Listed below are 6 point defects in crystals that contain nitrogen with their maximum atomic spin moment and gap between filled and empty levels. All values were calculated with PBEsol+D3(BJ) in GPAW 26.7.0. All structures used here had first been relaxed with PBE.

| crystal | crystal structure | defect | max. spin moment of an atom (μB) | gap between filled and empty levels (eV) |
|---|---|---|---|---|
| LiH2N | Fddd | 12.5% Si | 0.24 | 0.782 |
| Si3N4 | P6_3/m | S-doped, cell of 28 atoms | 0.13 | 0.389 |
| Al6C3N2 | R-3m | C vacancy (4-fold site), cell of 32 atoms | 0.00 | 0.041 |
| GaAlN2 | R3m | Pb-doped, cell of 28 atoms | 0.12 | 0.000 |
| Ge5SnN8 | R-3m | 20% Ga | 0.07 | 0.000 |
| Si3Ge3N8 | Pm | Si vacancy (site 2 of 3), cell of 27 atoms | 0.34 | 0.000 |

The largest maximum atomic spin moment in the table is found for the Si vacancy in Si3Ge3N8 (0.34 μB), and the smallest for the C vacancy in Al6C3N2 (0.00 μB). In this table, the gap between filled and empty levels does not follow the maximum atomic spin moment in any clear way.